## Data set of crystals that contain gallium with density and volume per atom

With SevenNet-l3i5 in SevenNet, the density and volume per atom were calculated for 18 crystals that contain gallium. The table collects the results. The mean atomic mass is not a result of the calculations. It follows directly from the chemical formula.

| crystal | structure | mean atomic mass (u) | density (g/cm³) | volume per atom (Å³) |
|---|---|---|---|---|
| GaInTe2 | P2/m | 109.9 | 6.3 | 28.953 |
| Ga3BSb4 | R3m | 88.4 | 5.6 | 26.110 |
| Ga5Sb2PN2 | Cm | 65.1 | 5.6 | 19.252 |
| Ga2CdSe4 | spinel | 81.1 | 5.5 | 24.430 |
| Ga2BiSe4 | P4/nnc | 94.9 | 5.4 | 28.971 |
| Ga8Sb7As | F-43m | 92.8 | 5.4 | 28.565 |
| GaIn4Sb5 | Cm | 113.8 | 5.4 | 35.189 |
| Ga4Sb3As | Pmm2 | 89.9 | 5.4 | 27.897 |
| AlGa3O6 | Pm | 33.2 | 5.3 | 10.331 |
| Y3GaCu4O8 | C2/m | 44.9 | 5.1 | 14.576 |
| Ga5BAs6 | P3m1 | 67.4 | 5.1 | 22.058 |
| GaInAsP | Cm | 72.6 | 4.8 | 25.035 |
| Ga2AsP | Pm | 61.3 | 4.6 | 22.137 |
| Ga2AsP | P3m1 | 61.3 | 4.6 | 22.151 |
| Ga3In5P8 | C2 | 64.4 | 4.6 | 23.281 |
| AgGaS2 | I-42d | 60.4 | 4.5 | 22.193 |
| AlGa3Ag4S8 | C2 | 57.8 | 4.3 | 22.069 |
| Al3Ga2 | C2/m | 44.1 | 4.2 | 17.378 |

At the top end of the density range stands GaInTe2 with 6.3 g/cm³. The bottom end is Al3Ga2 with 4.2 g/cm³. A higher density usually goes with a higher mean atomic mass in this table, with some exceptions.

Against this tendency, AlGa3O6 has a higher density than Ga2AsP (Pm) (5.3 g/cm³ against 4.6 g/cm³) but a lower mean atomic mass (33.2 u against 61.3 u). Although the atoms of Ga2AsP (Pm) are heavier than those of AlGa3O6, Ga2AsP (Pm) has the lower density. Its volume per atom of 22.137 Å³, compared with 10.331 Å³, explains this fully. Likewise, Ga3BSb4 has a higher density than GaIn4Sb5 (5.6 g/cm³ and 5.4 g/cm³, respectively), while its mean atomic mass is lower than that of GaIn4Sb5 (88.4 u against 113.8 u). For GaIn4Sb5, the heavier atoms are outweighed by a larger volume per atom: 35.189 Å³ against 26.110 Å³ for Ga3BSb4. This is why GaIn4Sb5 is the less dense of the two. The 3 crystals that contain aluminium have a mean density of 4.6 g/cm³. For the others, the mean is 5.2 g/cm³.